A worked example: minimum optical phonon frequency, formation energy, maximum zone-centre phonon frequency without LO shift and Young's modulus in crystals of three elements

We calculated the minimum optical phonon frequency, formation energy, maximum zone-centre phonon frequency without LO shift and Young's modulus of 10 crystals of three elements with PET-OMAD-S, running the calculations in UPET. The table gathers the results.

```
crystal	structure	min. optical phonon at Γ (cm⁻¹)	formation energy (eV/atom)	max. phonon at Γ, no LO shift (cm⁻¹)	Young's modulus (GPa)
HfTiC2	Pmmn	141.9	-0.9249	684.4	401.8
VSiC2	P6_3mc	118.1	0.0757	757.6	256.9
LiTa2Mo	Heusler	115.7	0.1844	468.4	150.4
Ta2Nb3C5	R-3m	74.8	-0.6565	671.9	365.3
Cu3Ag2Pt	Cm	65.2	0.0428	232.3	132.8
Ga4Sb3P	P-43m	56.7	-0.1555	305.5	76.0
Ti5Pt3Si8	Pm	52.7	-0.6802	459.1	125.3
In4SbAs3	I-42m	47.2	-0.1582	214.9	63.2
Ge4TeS3	R-3m	-93.6	-0.2088	243.2	89.9
WMoN2	Pnnm	-150.9	-0.5140	634.6	523.5
```

As a rough rule, crystals with a higher maximum zone-centre phonon frequency without LO shift also tend to have a higher Young's modulus. Not every pair follows this rule. VSiC2 has a higher maximum zone-centre phonon frequency without LO shift than WMoN2 (757.6 cm⁻¹ against 634.6 cm⁻¹), yet its Young's modulus is lower: 256.9 GPa against 523.5 GPa.

The same kind of deviation appears for Ga4Sb3P and Cu3Ag2Pt. Although Ga4Sb3P has the higher maximum zone-centre phonon frequency without LO shift of the two (305.5 cm⁻¹ versus 232.3 cm⁻¹), its Young's modulus is lower: 76.0 GPa for Ga4Sb3P and 132.8 GPa for Cu3Ag2Pt. Start by finding the ends of the range. WMoN2 has the highest Young's modulus in the table, 523.5 GPa, and In4SbAs3 has the lowest Young's modulus, 63.2 GPa. The 3 crystals that contain carbon have a mean Young's modulus of 341.3 GPa. For the others the mean is 165.9 GPa. Newcomers are often puzzled by negative phonon frequencies in tables like this one. By convention, a negative entry marks an imaginary frequency, and an imaginary frequency tells us the structure cannot be stable in this form.